For 10 crystals that contain tantalum, density of states near the Fermi level and formation energy were calculated with PBE using VASP. The results are listed below.

```
crystal             DOS within 0.2 eV of the Fermi level (states/eV per atom)  formation energy (eV/atom)
TaNb3CO3 (R3m)                                                          0.440                       −1.26
Ta2VMoP4 (Pm)                                                           0.388                       −0.75
Hf2TaNiSi4 (Pm)                                                         0.445                       −0.50
TaGaSe4 (Cmmm)                                                          0.192                       −0.45
TaMoAs3 (C2/m)                                                          0.426                       −0.32
TaCo6W (P4/mmm)                                                         0.903                       −0.15
TaW3Mo3 (Cm)                                                            0.449                       −0.05
TiTaNb2 (P4mm)                                                          1.662                        0.04
HfTaIn2Si2 (P-3m1)                                                      0.482                        0.22
Ta2Ag (I4/mcm)                                                          0.801                        0.50
```

- Crystals with a higher formation energy mostly have a higher density of states near the Fermi level as well.
- An exception: TaGaSe4 has a formation energy of −0.45 eV/atom against −1.26 eV/atom for TaNb3CO3, so the higher value, but a density of states near the Fermi level of 0.192 states/eV per atom against 0.440 states/eV per atom, which is lower.
- Formation energy is highest for Ta2Ag (0.50 eV/atom) and lowest for TaNb3CO3 (−1.26 eV/atom).